**Films that contain nickel and their calculated net spin moment per atom and density of states near the Fermi level**

Below are the net spin moment per atom and density of states near the Fermi level of 11 films that contain nickel. They were calculated with LDA. The program was FLEUR MaX-R8.1. The crystal structures had been relaxed beforehand with a different method, PBE.

```json
[
  {"crystal": "NiPd(11-20)", "crystal structure": "R-3m", "film": "8.1 Å", "net moment per atom (μB)": 0.5, "DOS within 0.2 eV of the Fermi level (states/eV per atom)": 1.880},
  {"crystal": "Ni2Ag3(001)", "crystal structure": "–", "film": "10 Å, Ni at the surface", "net moment per atom (μB)": 0.2, "DOS within 0.2 eV of the Fermi level (states/eV per atom)": 1.699},
  {"crystal": "InNi2(001)", "crystal structure": "–", "film": "7 Å, Ni at the surface", "net moment per atom (μB)": 0.0, "DOS within 0.2 eV of the Fermi level (states/eV per atom)": 1.188},
  {"crystal": "Ni2PdPt(110)", "crystal structure": "Pmmm", "film": "4.3 Å", "net moment per atom (μB)": 0.5, "DOS within 0.2 eV of the Fermi level (states/eV per atom)": 2.010},
  {"crystal": "FeNi(110)", "crystal structure": "P4/mmm", "film": "7.1 Å", "net moment per atom (μB)": 1.7, "DOS within 0.2 eV of the Fermi level (states/eV per atom)": 1.164},
  {"crystal": "Ni2CuPt(100)", "crystal structure": "–", "film": "9 Å, Cu at the surface", "net moment per atom (μB)": 0.4, "DOS within 0.2 eV of the Fermi level (states/eV per atom)": 1.523},
  {"crystal": "MnAl2Ni(110)", "crystal structure": "P4/mmm", "film": "7.9 Å", "net moment per atom (μB)": 0.6, "DOS within 0.2 eV of the Fermi level (states/eV per atom)": 0.591},
  {"crystal": "Ni2H(11-20)", "crystal structure": "R-3m", "film": "6.4 Å", "net moment per atom (μB)": 0.2, "DOS within 0.2 eV of the Fermi level (states/eV per atom)": 1.268},
  {"crystal": "Fe5Ni(010)", "crystal structure": "Cmmm", "film": "18.1 Å", "net moment per atom (μB)": 2.2, "DOS within 0.2 eV of the Fermi level (states/eV per atom)": 1.316},
  {"crystal": "Cr5Ni2(001)", "crystal structure": "–", "film": "10 Å, Ni at the surface", "net moment per atom (μB)": 0.0, "DOS within 0.2 eV of the Fermi level (states/eV per atom)": 1.336},
  {"crystal": "Al2CoNi(110)", "crystal structure": "P4/mmm", "film": "8.2 Å", "net moment per atom (μB)": 0.0, "DOS within 0.2 eV of the Fermi level (states/eV per atom)": 0.524}
]
```

The net spin moment per atom does not follow the density of states near the Fermi level in any clear way here. No crystal in the table has a density of states near the Fermi level above that of Ni2PdPt(110), which is 2.010 states/eV per atom. None has a density of states near the Fermi level below that of Al2CoNi(110), which is 0.524 states/eV per atom. In density of states near the Fermi level, Fe5Ni(010) and Cr5Ni2(001) hardly differ (1.316 states/eV per atom and 1.336 states/eV per atom). In net spin moment per atom they differ clearly (2.2 μB and 0.0 μB).